# Table of lattice parameter a and band gap for crystals with the cubic perovskite structure

For 9 crystals with the cubic perovskite structure, the lattice parameter a and band gap were calculated with optB88-vdW in SIESTA. The results follow. The mean atomic mass follows directly from each formula and is not a calculated quantity.

```
crystal   a (Å)  mean atomic mass (u)  band gap (eV)
CaTiO3   3.8717                    27          1.874
KNbO3    4.0237                    36          1.403
SrTiO3   3.9309                    37          1.826
KCaCl3   5.3419                    37          4.779
KCuCl3   4.8567                    42          0.000
SrZrO3   4.1662                    45          3.256
BaSnO3   4.2010                    61          0.000
SrHfO3   4.1330                    63          3.701
KHgBr3   5.5701                    96          0.000
```

Sorting by mean atomic mass gives no consistent order in band gap.